# Mean nearest-neighbour distance, elastic constant C44, maximum zone-centre phonon frequency without LO shift and longitudinal speed of sound of crystals of two elements

The table below gives the calculated mean nearest-neighbour distance, elastic constant C44, maximum zone-centre phonon frequency without LO shift and longitudinal speed of sound of 16 crystals of two elements, obtained with PET-OMAD-S in UPET.

```
crystal             mean nearest-neighbour distance (Å)  C44 (GPa)  max. phonon at Γ, no LO shift (cm⁻¹)  longitudinal speed of sound (km/s)
GaAs (zinc blende)                               2.4527      49.13                                255.48                               4.637
CuIr (P4/mmm)                                    2.6213      99.84                                243.56                               4.562
BAs (zinc blende)                                2.0689     129.05                                688.75                               7.289
NbMo2 (CdI2 type)                                2.7348      91.71                                225.03                               5.726
LaN (rock salt)                                  2.6431      51.26                                 77.04                               5.932
Ta3Ga2 (P4/mbm)                                  2.5486     126.01                                304.95                               4.790
Ta3Nb (Fm-3m)                                    2.8406      23.83                                183.09                               3.650
IrRu (P4/mmm)                                    2.6836     286.25                                166.69                               6.206
Sb2Se (I4_1/amd)                                 2.8440      28.75                                167.31                               3.664
ScSe (rock salt)                                 2.6980      21.14                                245.52                               5.375
MgTe (zinc blende)                               2.7874      14.13                                235.95                               3.722
CdS (wurtzite)                                   2.5224      14.49                                293.87                               4.121
TaCo3 (Cu3Au type)                               2.5372     191.75                                262.41                               5.886
TiCu (R-3m)                                      2.6565      47.42                                233.98                               4.796
PdSn2 (fluorite)                                 2.7903      10.89                                136.74                               3.531
AlAg (I4_1/amd)                                  2.8096      13.53                                288.55                               4.261
```

The highest elastic constant C44 belongs to IrRu (286.25 GPa), the lowest elastic constant C44 to PdSn2 (10.89 GPa). In most cases a crystal with a higher elastic constant C44 also has a higher longitudinal speed of sound. Not every pair fits. CuIr has an elastic constant C44 of 99.84 GPa and ScSe one of 21.14 GPa, yet the longitudinal speed of sound of CuIr (4.562 km/s) is lower than that of ScSe (5.375 km/s).